Crystals that contain silicon: minimum direct gaps

The minimum direct gaps of 12 crystals that contain silicon were calculated with G0W0@PBE in VASP 6.6.1 and are tabulated below. Structures had previously been relaxed with PBE. Mean atomic masses derive from the formulas, not from the calculations.

```
crystal     structure  minimum direct gap (eV)  mean atomic mass (u)
Mg2SiO4        I4/mmm                      6.5                  20.1
TiSiO4          F-43m                      7.1                  23.3
MgSc2SiO6       P-6m2                      3.7                  23.8
SiGeO4            I-4                      7.8                  27.5
ZrSiO4           Cmmm                      3.1                  30.6
ZrSiO4          F-43m                      7.0                  30.6
Si7Ge           P-4m2                      1.1                  33.7
CaSc2Si2         P4mm                      1.0                  37.2
ZrHfTiSiO8      I-4m2                      5.9                  39.5
ZrSiSn2O8        C2/m                      3.7                  40.4
Si2Ge           I-4m2                      1.1                  42.9
Si3Sn             R3m                      0.8                  50.7
```

SiGeO4 has the largest minimum direct gap in the table, at 7.8 eV, and Si3Sn the smallest, at 0.8 eV. The minimum direct gap broadly runs against the mean atomic mass: crystals whose mean atomic mass is higher mostly have a smaller minimum direct gap.

SiGeO4 departs from this: its mean atomic mass is higher than that of Mg2SiO4 (27.5 u against 20.1 u), yet its minimum direct gap is larger (7.8 eV against 6.5 eV). Averaged over the 8 crystals that contain oxygen, the minimum direct gap is 5.6 eV, compared with 1.0 eV for the rest.